### A table of maximum zone-centre phonon frequency without LO shift, volume per atom and minimum optical phonon frequency for crystals that contain gallium

What the table holds is the maximum zone-centre phonon frequency without LO shift, volume per atom and minimum optical phonon frequency of 10 crystals that contain gallium, and every value comes from a MACE-MPA-0 calculation run in MACE 0.3.16.

```
crystal	structure	max. phonon at Γ, no LO shift (cm⁻¹)	volume per atom (Å³)	min. optical phonon at Γ (cm⁻¹)
Ga2SbAs	P-4m2	226.14	26.7	64
AlGa4InSb6	P3m1	291.46	30.8	27
Ga3AlAs4	I-42m	329.48	23.6	85
Ti2GaCuS6	R3	340.69	18.2	48
YScGa2N4	R3m	582.83	11.4	-138
GaInAg2O4	P-6m2	595.47	14.0	21
YScGa2O6	P2_1/c	666.31	12.2	-62
Sr2NbGaO6	P4/mmm	699.12	13.0	-38
Lu2AlGaO6	C2/m	725.25	11.2	-138
Ga2SiGeO7	Cm	1000.68	11.4	-35
```

Of all the crystals here, AlGa4InSb6 gives the largest volume per atom, 30.8 Å³, and Lu2AlGaO6 the smallest volume per atom, 11.2 Å³. On the whole, maximum zone-centre phonon frequency without LO shift and volume per atom pull in opposite directions, in the sense that crystals whose maximum zone-centre phonon frequency without LO shift is higher mostly have a smaller volume per atom. Not every pair fits. With 699.12 cm⁻¹, Sr2NbGaO6 has a higher maximum zone-centre phonon frequency without LO shift than YScGa2N4 (582.83 cm⁻¹), and still its volume per atom of 13.0 Å³ is larger than that of YScGa2N4, 11.4 Å³. Quick point about the phonon table. Negative entries stand for imaginary frequencies, so any row with one belongs to a structure that isn't stable in this arrangement.